**Calculated values: mean nearest-neighbour distance, lattice parameter c and density of states near the Fermi level of crystals of space group P-6m2 that contain selenium**

The following 10 crystals of space group P-6m2 that contain selenium are shown with mean nearest-neighbour distance, lattice parameter c and density of states near the Fermi level. The calculations used r2SCAN+D3(BJ) and were run in VASP.

```
crystal     mean nearest-neighbour distance (Å)  c (Å)  DOS within 0.2 eV of the Fermi level (states/eV per atom)
ReSeS                                     2.449  12.20                                                       0.95
NbTlTe2Se2                                2.816  12.37                                                       1.09
NbGaTe2Se2                                2.701  12.43                                                       1.10
ScNbTe2Se2                                2.741  12.45                                                       0.97
NbMoSe2S2                                 2.497  12.50                                                       0.53
NbAlTe2Se2                                2.684  12.53                                                       1.07
NbInTe2Se2                                2.777  12.63                                                       1.15
TaWTe2Se2                                 2.665  13.59                                                       0.64
TiWTe2Se2                                 2.650  13.61                                                       0.28
NaGaTeSe                                  2.634  16.98                                                       0.78
```

NbInTe2Se2 has the highest density of states near the Fermi level in the table, 1.15 states/eV per atom. TiWTe2Se2 has the lowest density of states near the Fermi level, 0.28 states/eV per atom. A larger mean nearest-neighbour distance goes with a higher density of states near the Fermi level in most cases here. This does not hold for TiWTe2Se2 and ReSeS. TiWTe2Se2 has the larger mean nearest-neighbour distance of the two, 2.650 Å against 2.449 Å. Its density of states near the Fermi level of 0.28 states/eV per atom is lower than the 0.95 states/eV per atom of ReSeS. Averaged over the 6 crystals that contain niobium, the density of states near the Fermi level is 0.98 states/eV per atom. For the others it is 0.66 states/eV per atom.